Values: mean nearest-neighbour distance, surface energy and density of states near the Fermi level of 11 films that contain gallium, obtained from PBEsol calculations run in GPAW.

```
crystal         crystal structure    film  mean nearest-neighbour distance (Å)  surface energy (J/m²)  DOS within 0.2 eV of the Fermi level (states/eV per atom)
GaFe3(111)             Cu3Au type   4.2 Å                                2.430                  2.141                                                       1.21
Mn2Ga5(100)                P4/mbm   4.3 Å                                2.446                  1.401                                                       0.66
Nb4GaSe8(001)               F-43m  15.5 Å                                2.483                  0.405                                                       0.44
GaMoAs(100)                  I4mm   4.9 Å                                2.520                  1.794                                                       0.57
SrGaCu2(11-20)               R-3m   6.4 Å                                2.588                  1.051                                                       0.63
Ga5W2(100)                 P4/mbm   9.1 Å                                2.595                  1.696                                                       0.49
NaHfGa8(010)                 C2/m   6.7 Å                                2.680                  0.719                                                       0.47
SrAlGa(11-20)               P-6m2   4.4 Å                                2.716                  0.937                                                       0.61
Ti2AlGa(110)                 Pmmm   6.9 Å                                2.737                  1.814                                                       1.17
Ca2GaSb(010)                 Amm2   4.6 Å                                2.859                  0.883                                                       0.96
GaIn4Te5(100)                C2/m  12.4 Å                                2.941                  0.412                                                       0.38
```

Broadly, surface energy and density of states near the Fermi level rise together, so a higher surface energy usually means a higher density of states near the Fermi level. GaMoAs(100) goes against this: its surface energy is higher than that of Ca2GaSb(010) (1.794 J/m² against 0.883 J/m²), yet its density of states near the Fermi level is lower (0.57 states/eV per atom against 0.96 states/eV per atom). Ga5W2(100) is another exception: its surface energy is higher than that of SrGaCu2(11-20) (1.696 J/m² against 1.051 J/m²), yet its density of states near the Fermi level of 0.49 states/eV per atom is lower than the 0.63 states/eV per atom of SrGaCu2(11-20). GaMoAs(100) and Ti2AlGa(110) have nearly the same surface energy (1.794 J/m², 1.814 J/m²) but clearly different densities of states near the Fermi level (0.57 states/eV per atom, 1.17 states/eV per atom).